## Table of density of states near the Fermi level and net spin moment per atom for films that contain silicon

The data set covers 10 films that contain silicon. For each of them the table gives the density of states near the Fermi level and net spin moment per atom, calculated with r2SCAN in VASP. Before these calculations, the crystal structures were relaxed with PBEsol.

| crystal | crystal structure | film | DOS within 0.2 eV of the Fermi level (states/eV per atom) | net moment per atom (μB) |
|---|---|---|---|---|
| Mn2RuSi(110) | F-43m | 8.1 Å | 0.7 | 1.73 |
| Fe2Si(11-20) | P-3m1 | 3.9 Å | 0.7 | 1.63 |
| MnSi(001) | P2_13 | 8.9 Å | 0.6 | 1.05 |
| MnFeSi4(110) | – | 8 Å, Mn at the surface | 0.5 | 0.72 |
| VSi2(0001) | – | 8 Å, V at the surface | 0.4 | 0.29 |
| CdCoIrSi(110) | P4mm | 8.0 Å | 0.4 | 0.24 |
| Co5W4Si6(110) | – | 9 Å, W at the surface | 0.6 | 0.22 |
| CoRuSiGe(100) | P2_1 | 9.3 Å | 0.5 | 0.16 |
| CoRuSi2(001) | P2_1 | 9.2 Å | 0.4 | 0.09 |
| Ti4Co5Si6(110) | – | 9 Å, Ti at the surface | 0.4 | 0.03 |

- In this table Mn2RuSi(110) reaches the largest net spin moment per atom, 1.73 μB, while Ti4Co5Si6(110) has the smallest net spin moment per atom, 0.03 μB.
- I see a tendency for crystals with a larger net spin moment per atom to have a higher density of states near the Fermi level too, with some exceptions.
- Against this tendency, the density of states near the Fermi level of VSi2(0001) (0.4 states/eV per atom) is lower than that of CoRuSiGe(100) (0.5 states/eV per atom), although VSi2(0001) has a larger net spin moment per atom (0.29 μB against 0.16 μB).
- The 5 crystals that contain cobalt have a mean net spin moment per atom of 0.15 μB, the others one of 1.08 μB.